Using the unnamed code with PBEsol, Poisson's ratio and longitudinal speed of sound were calculated for 16 crystals that contain cobalt. The table gives the results.

| crystal | structure | Poisson's ratio | longitudinal speed of sound (km/s) |
|---|---|---|---|
| MnCo3 | Cu3Au type | 0.1554 | 6.6 |
| Na2GaCoO4 | C2/m | 0.2384 | 7.1 |
| LiCoO2 | R-3m | 0.2601 | 7.4 |
| NbCo2Rh | P4/mmm | 0.2641 | 6.7 |
| Al2GaCo3 | P4/mmm | 0.2661 | 6.8 |
| Ti2Co3Ir3 | R-3m | 0.2734 | 5.9 |
| MnCo5Ni2 | I4/mmm | 0.2745 | 6.3 |
| Al5CoRu4 | P4/mmm | 0.2750 | 6.9 |
| CoPt | P4/mmm | 0.2855 | 5.1 |
| AlGa2Co2 | P-3m1 | 0.2856 | 6.0 |
| LuCo4P2 | P4_2/mnm | 0.2859 | 6.3 |
| Co4SiGe3 | R3 | 0.2908 | 6.1 |
| Co2AgMo | P4/mmm | 0.3470 | 5.7 |
| La2CoCuO6 | R-3 | 0.3629 | 5.9 |
| Fe2CoPb | F-43m | 0.3655 | 4.4 |
| TiCoAg2 | P4mm | 0.3725 | 4.6 |

Of all entries, TiCoAg2 has the highest Poisson's ratio (0.3725) and MnCo3 the lowest (0.1554). Crystals with a higher longitudinal speed of sound mostly have a lower Poisson's ratio, though not in every case. Compare LuCo4P2 with Ti2Co3Ir3. The longitudinal speed of sound of LuCo4P2 is 6.3 km/s, that of Ti2Co3Ir3 5.9 km/s, and yet the Poisson's ratio of LuCo4P2 (0.2859) is higher than that of Ti2Co3Ir3 (0.2734). Similar longitudinal speed of sound, different Poisson's ratio: MnCo3 has 6.6 km/s and 0.1554, NbCo2Rh has 6.7 km/s and 0.2641.